Crystals that contain lithium: band gaps

This table contains calculated values of the band gaps for 13 crystals that contain lithium. The calculations were made with PBE in CP2K. The crystal structures were relaxed with PBEsol before these calculations. Unlike the other values, the mean atomic mass is obtained from the formula alone. Calculations of this kind do not establish that every crystal listed can be synthesised, and some are known only as hypothetical structures.

```
crystal,structure,mean atomic mass (u),band gap (eV)
LiMgN,Pnma,15.1,2.3
LiPN2,I-42d,16.5,3.8
Li4CrMoO8,Amm2,21.7,2.7
LiMg14SbO16,P4/mmm,22.7,1.5
K2Li8NbSbO10,P1,23.1,3.7
LiAgH2O2,Pma2,24.8,1.6
LiNbNCl,P-6m2,37.3,0.0
K2LiInCl6,P4/mmm,41.3,1.3
SrLi2Ta2O7,I4/mmm,47.9,2.2
Li2WSnS6,R3,50.9,0.6
LiInS,C2/m,51.3,0.0
Li2ScAg2,C2/m,54.9,0.0
Ba2Li2Cd3Sn3,Cm,98.2,0.0
```

Crystals with a higher mean atomic mass tend to have a smaller band gap. Li2WSnS6 does not follow this tendency. Compared with LiNbNCl, it has the higher mean atomic mass (50.9 u against 37.3 u), but the larger band gap (0.6 eV against 0.0 eV). A similar mean atomic mass does not imply a similar band gap: LiMg14SbO16 and K2Li8NbSbO10 have 22.7 u and 23.1 u but 1.5 eV and 3.7 eV.